# The minimum direct gap, electron affinity and ionisation energy of films with (110) faces that contain carbon

Here we have 12 films with (110) faces that contain carbon. For each one the table gives the minimum direct gap, electron affinity and ionisation energy. These are calculated values, from HSE06@PBE runs in GPAW. All structures had already been relaxed with PBEsol. The calculations here used those structures.

| crystal | crystal structure | film | minimum direct gap (eV) | electron affinity (eV) | ionisation energy (eV) |
|---|---|---|---|---|---|
| SiCO4(110) | C222_1 | 13.3 Å | 5.16 | 4.901 | 10.06 |
| BC2N(110) | P222_1 | 5.1 Å | 2.73 | 3.834 | 6.31 |
| SiC(110) | zinc blende | 4.6 Å, H-capped | 3.85 | 2.172 | 5.88 |
| NaC(110) | I4_1/acd | 11.9 Å | 4.42 | 1.455 | 5.87 |
| Li4PC2N3(110) | Amm2 | 6.0 Å | 3.75 | 1.550 | 5.30 |
| SnC(110) | zinc blende | 7.1 Å, H-capped | 2.98 | 2.120 | 5.03 |
| Si3GeC2(110) | C222_1 | 13.6 Å | 1.24 | 3.935 | 5.03 |
| Si3Ge2C3(110) | Fmm2 | 9.5 Å | 0.74 | 4.562 | 4.99 |
| InB3P4C8(110) | – | 11 Å, In at the surface | 1.37 | 4.208 | 4.91 |
| BPC2(110) | P222_1 | 5.7 Å | 0.55 | 4.237 | 4.72 |
| HfC(110) | zinc blende | 14.1 Å | 1.10 | 2.651 | 3.52 |
| C(110) | diamond | 22.7 Å, H-capped | 2.66 | 0.833 | 3.49 |

- There is a trend here. As the minimum direct gap goes up, the ionisation energy tends to go up too. Expect some exceptions.
- Here is a case that breaks the rule. C(110) has a minimum direct gap of 2.66 eV, Si3Ge2C3(110) one of 0.74 eV. So the minimum direct gap is larger for C(110). Its ionisation energy is 3.49 eV, though, and that is lower than 4.99 eV for Si3Ge2C3(110).
- In this set, SiCO4(110) has the largest minimum direct gap: 5.16 eV. BPC2(110) lies at the other end, with 0.55 eV.